Crystals of space group R3m: minimum direct gap, effective electron mass, effective hole mass and volume per atom

The table below covers 13 crystals of space group R3m and gives the minimum direct gap, effective electron mass, effective hole mass and volume per atom of each. LDA calculations in CP2K supply every value.

```
crystal,minimum direct gap (eV),electron mass (mₑ),hole mass (mₑ),volume per atom (Å³)
B5P3N2,1.446,0.411,0.3,9.11
Al3Ga4N7,2.605,0.239,0.7,10.78
MgGeN2,0.395,0.141,0.4,11.69
MgZnBrN,1.238,0.146,0.7,14.48
SnC,2.280,0.306,0.3,15.22
Zn2SeS,1.392,0.130,0.3,20.23
Zn2Cd5S7,0.969,0.113,0.3,22.69
MgHgS2,0.572,0.082,0.2,23.57
Mg5Se4S,2.318,0.185,0.5,25.18
ScGeBiTe4,0.664,0.427,0.2,29.12
Mg6CdTe5Se2,1.200,0.155,0.3,31.02
Mg2ZnCd2Te5,1.042,0.095,0.2,32.07
RbKIBr,3.743,0.319,1.1,38.71
```

The effective hole mass varies without any clear dependence on the volume per atom.